Density and volume per atom in a set of crystals that contain titanium

The density and volume per atom shown here for 9 crystals that contain titanium were obtained by calculation, with PBEsol+D3 as the method and GPAW as the program. The mean atomic mass in the table is taken from the formula rather than from the calculations.

```
crystal    structure  mean atomic mass (u)  density (g/cm³)  volume per atom (Å³)
Ti2Co    cubic Laves                  51.6              6.3                 13.52
Ti3Pt          Pm-3n                  84.7              9.5                 14.81
TiAl3           Pmm2                  32.2              3.5                 15.47
Ti3Al          P-6m2                  42.6              4.4                 16.00
Ti3Sn          Fm-3m                  65.6              6.5                 16.63
Ti3Nb     Cu3Au type                  59.1              6.0                 16.26
TiB2          P6/mmm                  23.2              4.7                  8.24
TiO            Pm-3m                  31.9              4.9                 10.84
TiAu       CsCl type                 122.4             12.5                 16.30
```

There is a tendency here: where the volume per atom is larger, the mean atomic mass is mostly higher as well. TiAl3 does not fit this tendency: its volume per atom is larger than that of Ti2Co (15.47 Å³ against 13.52 Å³), yet its mean atomic mass is lower (32.2 u against 51.6 u).